## The minimum direct gap and surface energy of films that contain phosphorus

For 11 films that contain phosphorus we list here the minimum direct gap and surface energy, which were obtained from calculations with r2SCAN, carried out in VASP.

| crystal | crystal structure | film | minimum direct gap (eV) | surface energy (J/m²) |
|---|---|---|---|---|
| BaZn2P2(100) | I4/mmm | 7.9 Å | 0.64 | 0.85 |
| AlInSbP(11-20) | R3m | 6.4 Å | 0.76 | 0.68 |
| AlGa3As2P2(010) | Cm | 5.9 Å | 0.76 | 0.89 |
| Al2InPN2(11-20) | P3m1 | 6.9 Å | 0.82 | 0.88 |
| AlGa2In2P5(11-20) | R3m | 6.0 Å | 0.95 | 0.84 |
| In3AsP2(100) | Imm2 | 8.4 Å | 1.46 | 0.65 |
| Ga2In3P5(100) | C2 | 13.5 Å | 1.55 | 1.22 |
| BP(10-10) | wurtzite | 16.5 Å | 1.60 | 1.60 |
| In3As2P(100) | I-4m2 | 4.3 Å | 1.81 | 0.50 |
| AlGaAsP(11-20) | P3m1 | 7.9 Å | 2.00 | 0.76 |
| AlGa4P5(100) | Imm2 | 3.9 Å | 2.31 | 0.74 |

The minimum direct gap and the surface energy of these crystals do not appear to be related in any clear way. Averaged over the 4 crystals that contain arsenic, the surface energy comes to 0.70 J/m², compared with 0.97 J/m² for the remainder.